### Calculated band gap and surface energy for a set of films with (100) faces

Listed below are 12 films with (100) faces together with their band gap and surface energy. These quantities were computed with r2SCAN, and the calculations were run in VASP 6.6.1.

```json
[
  {"crystal": "Ga3As2P(100)", "crystal structure": "I-4m2", "film": "6.0 Å", "band gap (eV)": 0.52, "surface energy (J/m²)": 0.824},
  {"crystal": "NbNi3(100)", "crystal structure": "Pmmn", "film": "4.2 Å", "band gap (eV)": 0.00, "surface energy (J/m²)": 2.358},
  {"crystal": "In3Ru(100)", "crystal structure": "P4_2/mnm", "film": "7.0 Å", "band gap (eV)": 0.00, "surface energy (J/m²)": 1.454},
  {"crystal": "HfO2(100)", "crystal structure": "P4_2/nmc", "film": "8.8 Å", "band gap (eV)": 3.73, "surface energy (J/m²)": 1.750},
  {"crystal": "GaAlAs2(100)", "crystal structure": "Pmn2_1", "film": "10.1 Å", "band gap (eV)": 1.13, "surface energy (J/m²)": 0.798},
  {"crystal": "ZrO2(100)", "crystal structure": "C2/m", "film": "12.6 Å", "band gap (eV)": 4.79, "surface energy (J/m²)": 0.978},
  {"crystal": "Al2Ru(100)", "crystal structure": "Fddd", "film": "10.6 Å", "band gap (eV)": 0.00, "surface energy (J/m²)": 2.610},
  {"crystal": "ThRh2Si2(100)", "crystal structure": "I4/mmm", "film": "4.1 Å", "band gap (eV)": 0.00, "surface energy (J/m²)": 1.929},
  {"crystal": "ThRu2Ge2(100)", "crystal structure": "I4/mmm", "film": "4.2 Å", "band gap (eV)": 0.00, "surface energy (J/m²)": 1.778},
  {"crystal": "SiGeO4(100)", "crystal structure": "P2_1", "film": "4.3 Å", "band gap (eV)": 5.07, "surface energy (J/m²)": 0.576},
  {"crystal": "GaIn2Sb3(100)", "crystal structure": "Imm2", "film": "9.0 Å", "band gap (eV)": 0.91, "surface energy (J/m²)": 0.459},
  {"crystal": "Li2GeO3(100)", "crystal structure": "Cmc2_1", "film": "9.7 Å", "band gap (eV)": 4.50, "surface energy (J/m²)": 0.674}
]
```

- Of all the entries, Al2Ru(100) shows the highest surface energy (2.610 J/m²), while GaIn2Sb3(100) shows the lowest surface energy (0.459 J/m²).
- The band gap and the surface energy vary largely in opposite directions: a larger band gap usually coincides with a lower surface energy.
- ZrO2(100) and GaIn2Sb3(100) do not follow the tendency. The band gap is 4.79 eV for ZrO2(100) and 0.91 eV for GaIn2Sb3(100), so larger for ZrO2(100), while the surface energy of ZrO2(100) (0.978 J/m²) is higher than that of GaIn2Sb3(100) (0.459 J/m²).
- A further exception is found for HfO2(100) and Ga3As2P(100): HfO2(100) has the larger band gap of the two (3.73 eV against 0.52 eV), yet its surface energy of 1.750 J/m² is higher than that of Ga3As2P(100) (0.824 J/m²).
- A comparison of averages gives a mean surface energy of 0.694 J/m² for the 3 crystals that contain gallium, against 1.567 J/m² for all other entries.